The table holds the density of states near the Fermi level and substitution energy of 14 point defects in crystals that contain barium. All values are my own calculations with PBEsol, run in the unnamed code.

| crystal | crystal structure | defect | DOS within 0.4 eV of the Fermi level (states/eV per atom) | substitution energy (eV) |
|---|---|---|---|---|
| BaZnPdSb2 | P4/nmm | Pb-doped, cell of 30 atoms | 0.289 | 0.538 |
| Ba5Sn3 | I4/mcm | Ga-doped, cell of 32 atoms | 0.727 | 1.404 |
| BaBiO3 | R-3 | P-doped, cell of 30 atoms | 0.185 | 4.727 |
| Ba2IrO4 | I4/mmm | In-doped, cell of 35 atoms | 0.406 | −2.808 |
| BaRuO3 | R-3m | F-doped, cell of 30 atoms | 0.546 | −0.683 |
| Ba5Ga5Sn | P-6m2 | As-doped, cell of 44 atoms | 0.385 | −0.722 |
| Ba3Al3Ga2 | P6_3/mmc | Li-doped, cell of 32 atoms | 0.507 | 1.236 |
| BaMn2P2 | I4/mmm | C-doped, cell of 25 atoms | 0.744 | 1.913 |
| BaCr2As2 | I4/mmm | Mn-doped, cell of 25 atoms | 0.885 | −0.436 |
| BaSi2 | CdI2 type | Ta-doped, cell of 27 atoms | 0.437 | 2.868 |
| BaCu2As2 | I4/mmm | Pd-doped, cell of 25 atoms | 0.438 | −0.568 |
| BaMg2Ge2 | I4/mmm | Li-doped, cell of 25 atoms | 0.323 | −0.069 |
| BaIn9Ir2 | P6/mmm | Ru-doped, cell of 24 atoms | 0.247 | 0.224 |
| BaCu3O4 | Cmmm | Fe-doped, cell of 32 atoms | 0.325 | −1.187 |

In this set the density of states near the Fermi level is lowest for P-doped BaBiO3 (0.185 states/eV per atom) and highest for Mn-doped BaCr2As2 (0.885 states/eV per atom). In this set the substitution energy does not follow the density of states near the Fermi level in any clear way. The density of states near the Fermi level hardly differs between Ta-doped BaSi2 (0.437 states/eV per atom) and Pd-doped BaCu2As2 (0.438 states/eV per atom), while the substitution energy does, 2.868 eV against −0.568 eV. These are neutral defects. Any atoms added or removed are exchanged with the pure elements.